Calculations with HSE06, run in VASP 6.6.1, provide the band gaps of the 12 crystals of space group P31m in the table below. PBE provides the relaxed crystal structures that these calculations start from. The calculations do not produce the mean atomic mass. It follows from the formula.

```
crystal        mean atomic mass (u)  band gap (eV)
In6SbAs2P3                    87.79          0.400
ScAl5N6                       21.99          5.238
Ge6Sn3Te3SeS5                 78.55          0.702
Mg3SiSn2N6                    35.21          0.969
Cd3Hg3TeSe2S3                110.06          0.610
Si5GeC6                       23.76          3.268
K3As5O9                       37.41          4.193
Sc5AlN6                       27.98          1.825
Al6As5P                       47.29          2.455
Al5GaAs6                      54.51          2.066
Cd2BiAsTe6                   127.43          0.000
Ga6As3P2N                     59.92          0.436
```

When we move to crystals whose band gap is larger, the mean atomic mass mostly becomes lower. Compare K3As5O9 with Sc5AlN6: the band gap is 4.193 eV for K3As5O9 and 1.825 eV for Sc5AlN6, while the mean atomic mass is 37.41 u and 27.98 u. So the crystal with the larger band gap here has the higher mean atomic mass. The comparison of Al6As5P with Mg3SiSn2N6 shows the same kind of departure. With 2.455 eV against 0.969 eV, Al6As5P has the larger band gap, but its mean atomic mass of 47.29 u is higher than that of Mg3SiSn2N6, which is 35.21 u. The smallest band gap belongs to Cd2BiAsTe6 (0.000 eV), the largest band gap to ScAl5N6 (5.238 eV).